### A table of formation energy and lattice parameter c for crystals of the WC type that contain nitrogen

The values in the following table, the formation energy and lattice parameter c of 11 crystals of the WC type that contain nitrogen, were obtained from PET-OMat-S calculations in UPET.

\begin{tabular}{lrr}
\hline
crystal & formation energy (eV/atom) & c (Å) \\
\hline
InN & 0.58 & 2.9553 \\
WN & -0.21 & 2.9412 \\
MoN & -0.40 & 2.8644 \\
CrN & -0.60 & 2.5953 \\
AlN & -0.69 & 2.5774 \\
NbN & -1.15 & 2.8942 \\
VN & -1.23 & 2.6485 \\
GdN & -1.26 & 3.0915 \\
ZrN & -1.43 & 2.9200 \\
HfN & -1.45 & 2.9062 \\
TiN & -1.47 & 2.6934 \\
\hline
\end{tabular}

The formation energy ranges from -1.47 eV/atom for TiN up to 0.58 eV/atom for InN. In this table, the lattice parameter c and the formation energy show no clear relation to each other.